# A table of volume per atom, minimum direct gap and formation energy for crystals that contain barium

The table below lists the volume per atom, minimum direct gap and formation energy of 13 crystals that contain barium. All values were calculated with PBEsol using VASP 6.6.1.

| crystal | structure | volume per atom (Å³) | minimum direct gap (eV) | formation energy (eV/atom) |
|---|---|---|---|---|
| BaLi4N2 | I4_1/amd | 14.7 | 1.05 | −0.4577 |
| BaLiAs | P6_3/mmc | 26.3 | 0.84 | −1.0035 |
| BaPS3 | P2_1/c | 25.0 | 3.06 | −1.2324 |
| Ba10P5Br4Cl | R-3m | 36.0 | 1.07 | −1.6286 |
| BaSrNF | R3m | 20.6 | 1.51 | −1.8499 |
| BaZnO2 | R-3m | 21.7 | 3.13 | −1.9877 |
| Ba2LiAlO4 | P4/mmm | 14.8 | 1.93 | −2.5557 |
| BaCaW2O8 | I-4 | 14.8 | 4.19 | −2.6690 |
| Ba2Nb2O7 | Cmc2_1 | 14.5 | 2.67 | −3.0423 |
| Ba3SrTa2O9 | P-3m1 | 15.4 | 3.51 | −3.0709 |
| Ba4Zr2HfSnO12 | P4/mmm | 14.5 | 3.32 | −3.1605 |
| Ba2ScTaO6 | Amm2 | 13.8 | 1.33 | −3.2712 |
| Ba3ZrTi2O9 | Cmm2 | 13.5 | 2.38 | −3.2776 |

There is a tendency in the table for the volume per atom to be larger where the formation energy is higher. We should not read too much into this tendency. For BaLi4N2 the formation energy is −0.4577 eV/atom and for BaZnO2 it is −1.9877 eV/atom, so BaLi4N2 has the higher formation energy. Its volume per atom, however, is smaller, at 14.7 Å³ against 21.7 Å³. The formation energy of BaLi4N2, −0.4577 eV/atom, is the highest in the table, while that of Ba3ZrTi2O9, −3.2776 eV/atom, is the lowest. On average, the formation energy is −2.8794 eV/atom for the 8 crystals that contain oxygen and −1.2344 eV/atom for the rest.